## Crystals that contain sulfur: band gap and formation energy

Here are 9 crystals that contain sulfur with their band gap and formation energy. The values come from SG4 calculations run in VASP 6.6.1. The mean atomic mass isn't a calculated result. It follows directly from the formula.

```json
[
  {"crystal": "In3CuSb2S2 (P-4m2)", "band gap (eV)": 0.000, "formation energy (eV/atom)": -0.14, "mean atomic mass (u)": 89},
  {"crystal": "Cu2SnS3 (Imm2)", "band gap (eV)": 0.000, "formation energy (eV/atom)": -0.32, "mean atomic mass (u)": 57},
  {"crystal": "In2SeS (P4/mmm)", "band gap (eV)": 0.000, "formation energy (eV/atom)": -0.40, "mean atomic mass (u)": 85},
  {"crystal": "InS (rock salt)", "band gap (eV)": 0.000, "formation energy (eV/atom)": -0.40, "mean atomic mass (u)": 73},
  {"crystal": "Ga2TeSeS (Cc)", "band gap (eV)": 1.703, "formation energy (eV/atom)": -0.49, "mean atomic mass (u)": 76},
  {"crystal": "AlAgS2 (P-4m2)", "band gap (eV)": 1.488, "formation energy (eV/atom)": -0.65, "mean atomic mass (u)": 50},
  {"crystal": "AlCuSeS (I2_12_12_1)", "band gap (eV)": 1.318, "formation energy (eV/atom)": -0.65, "mean atomic mass (u)": 50},
  {"crystal": "AlCuS2 (Pmn2_1)", "band gap (eV)": 0.321, "formation energy (eV/atom)": -0.67, "mean atomic mass (u)": 39},
  {"crystal": "AlInS2 (C2/c)", "band gap (eV)": 0.228, "formation energy (eV/atom)": -0.72, "mean atomic mass (u)": 51}
]
```

At the top end for formation energy is In3CuSb2S2 with -0.14 eV/atom. At the bottom is AlInS2 with -0.72 eV/atom. As a rule, a higher formation energy goes along with a higher mean atomic mass in this table, though it doesn't hold for every pair. It doesn't hold for Cu2SnS3 and Ga2TeSeS. With -0.32 eV/atom against -0.49 eV/atom, Cu2SnS3 has the higher formation energy of the two, yet its mean atomic mass (57 u) is lower than that of Ga2TeSeS (76 u). For the 4 crystals that contain aluminium, the mean formation energy is -0.67 eV/atom. For all the others it is -0.35 eV/atom.